**Calculated band gap and maximum zone-centre phonon frequency without LO shift of crystals that contain magnesium**

We calculated the band gap and maximum zone-centre phonon frequency without LO shift of 7 crystals that contain magnesium with PBE, using the unnamed plane-wave code, and collect the results here.

| crystal | band gap (eV) | max. phonon at Γ, no LO shift (cm⁻¹) |
|---|---|---|
| Ca2MgGe2Pb (P-4m2) | 0.000 | 226 |
| Li2MgBi (P4/mmm) | 0.000 | 302 |
| Mg2HfSiO6 (R3) | 4.797 | 689 |
| MgCd2WO6 (I4/m) | 1.757 | 839 |
| Mg4Sb2O9 (P-3c1) | 2.712 | 687 |
| SrMgH4 (Cmc2_1) | 2.743 | 1369 |
| Mg4SiSn3P8 (P3m1) | 0.000 | 499 |

As a rule, the maximum zone-centre phonon frequency without LO shift is higher where the band gap is larger, with some exceptions. The trend does not hold for Mg2HfSiO6 and MgCd2WO6. With 4.797 eV against 1.757 eV, Mg2HfSiO6 has the larger band gap, and still its maximum zone-centre phonon frequency without LO shift, at 689 cm⁻¹, is lower than that of MgCd2WO6, at 839 cm⁻¹.